Let me start with what is in the table: 7 point defects in crystals that contain tellurium and their maximum shift of a host atom and gap between filled and empty levels, each value from a VASP calculation with PBEsol.

```
crystal    crystal structure                                      defect  max. shift of a host atom (Å)  gap between filled and empty levels (eV)
SnPbTe2                 R-3m           Pb interstitial, cell of 29 atoms                            3.3                                      0.03
Cd3TeSeS                P3m1                Se vacancy, cell of 23 atoms                            1.1                                      0.38
Sn2Sb2Te5                 Cm  Sb vacancy (site 1 of 2), cell of 35 atoms                            0.6                                      0.00
BiSbTe3                    –  Te-on-Bi antisite, sheet, cell of 20 atoms                            0.5                                      0.00
CdHg3Te4                 R3m  Hg vacancy (site 1 of 3), cell of 31 atoms                            0.3                                      0.00
Al7Te10                  R32           Li interstitial, cell of 35 atoms                            0.3                                      0.00
PdTe2                   Pa-3                Pd vacancy, cell of 23 atoms                            0.1                                      0.00
```

If we look down the maximum shift of a host atom column, the Pb interstitial in SnPbTe2 has the largest maximum shift of a host atom, 3.3 Å, while the Pd vacancy in PdTe2 has the smallest maximum shift of a host atom, 0.1 Å. As a rough rule in this table, a larger maximum shift of a host atom goes along with a larger gap between filled and empty levels, with some exceptions. Take the Pb interstitial in SnPbTe2 and the Se vacancy in Cd3TeSeS, though. The maximum shift of a host atom of the Pb interstitial in SnPbTe2 is larger, 3.3 Å to 1.1 Å, but its gap between filled and empty levels, at 0.03 eV, is smaller than the 0.38 eV of the Se vacancy in Cd3TeSeS.